**Formation energy, density and volume per atom across a set of crystals of four elements**

Each row of the table is one of 13 crystals of four elements. The columns hold formation energy, density and volume per atom. These were obtained from calculations with PET-MAD-S 1.6 in UPET 0.3.1.

| crystal | formation energy (eV/atom) | density (g/cm³) | volume per atom (Å³) |
|---|---|---|---|
| TiTa2MoSi8 (Pmm2) | -0.3335 | 7.098 | 14.24 |
| SrYIr4C4 (F222) | 0.0743 | 11.479 | 14.37 |
| ZnCu2GeSe4 (I-42m) | -0.4385 | 5.521 | 21.84 |
| AlGa2SbN4 (P-42m) | -0.2822 | 5.661 | 12.62 |
| Mg6TeSe3S2 (Pm) | -1.4532 | 3.037 | 26.17 |
| AlInB2As4 (R3m) | -0.0034 | 4.977 | 19.31 |
| K6NbSbSe8 (R3) | -1.1935 | 3.433 | 32.68 |
| K2PbBrF6 (Fm-3m) | -2.0863 | 3.510 | 22.68 |
| Al3InAsN3 (P3m1) | -0.7175 | 4.587 | 14.15 |
| AlGa3In2N6 (Cm) | -0.5953 | 6.083 | 12.51 |
| ScBi2S4I (P4/mmm) | -0.8060 | 4.480 | 33.27 |
| Ga3In2As4P (R3m) | -0.4029 | 5.207 | 24.54 |
| HfW2MoSi5 (Cm) | -0.2223 | 9.916 | 14.56 |

Sorting by density gives a rough picture of the formation energy. Crystals with a higher density mostly also have a higher formation energy. The tendency does not hold for every pair. For AlGa3In2N6, the density is higher than for AlInB2As4 (6.083 g/cm³ and 4.977 g/cm³), but the formation energy is lower (-0.5953 eV/atom and -0.0034 eV/atom). For SrYIr4C4, the formation energy is 0.0743 eV/atom. No other crystal in the table reaches this value. At the other end, K2PbBrF6 has the lowest formation energy, -2.0863 eV/atom.